Calculated band gap, mean nearest-neighbour distance, density and formation energy for crystals that contain oxygen

This page collects the calculated band gap, mean nearest-neighbour distance, density and formation energy of 13 crystals that contain oxygen, obtained with r2SCAN in VASP.

```
crystal                    band gap (eV)  mean nearest-neighbour distance (Å)  density (g/cm³)  formation energy (eV/atom)
YHf2TaO8 (I-4)                      4.33                                1.997             9.08                      −3.691
La2LuAlO6 (C2/m)                    4.26                                2.039             7.49                      −3.703
TaAlO4 (I-4m2)                      2.73                                1.929             6.57                      −3.169
LaAlO3 (Imma)                       4.24                                2.020             6.53                      −3.688
LaTiO3 (cubic perovskite)           0.00                                2.130             6.40                      −3.525
TaNbO5 (Immm)                       2.27                                1.931             6.07                      −3.012
Ti4Pb2ClO9F (Cm)                    2.57                                2.013             5.75                      −2.856
Ba2SrTi3O9 (Pmm2)                   2.24                                2.089             5.71                      −3.466
Mg2GeSnO6 (C2/m)                    3.13                                1.980             5.59                      −2.220
Mg6WSeO12 (R-3)                     3.50                                1.903             4.77                      −2.481
NbWO5 (I4mm)                        0.00                                1.874             4.60                      −2.393
FeHSeO (Pm)                         0.00                                1.620             4.54                      −0.725
SiGeAs2O (P2_1)                     1.16                                1.971             4.22                      −0.598
```

The highest formation energy belongs to SiGeAs2O at −0.598 eV/atom, the lowest formation energy to La2LuAlO6 at −3.703 eV/atom. In most cases, a crystal with a higher density has a lower formation energy. TaAlO4 and LaTiO3 are an exception. With 6.57 g/cm³ against 6.40 g/cm³, TaAlO4 has the higher density, yet its formation energy of −3.169 eV/atom is higher than the −3.525 eV/atom of LaTiO3. With 4.60 g/cm³ and 4.54 g/cm³, NbWO5 and FeHSeO are close in density, while their formation energy is clearly apart (−2.393 eV/atom and −0.725 eV/atom).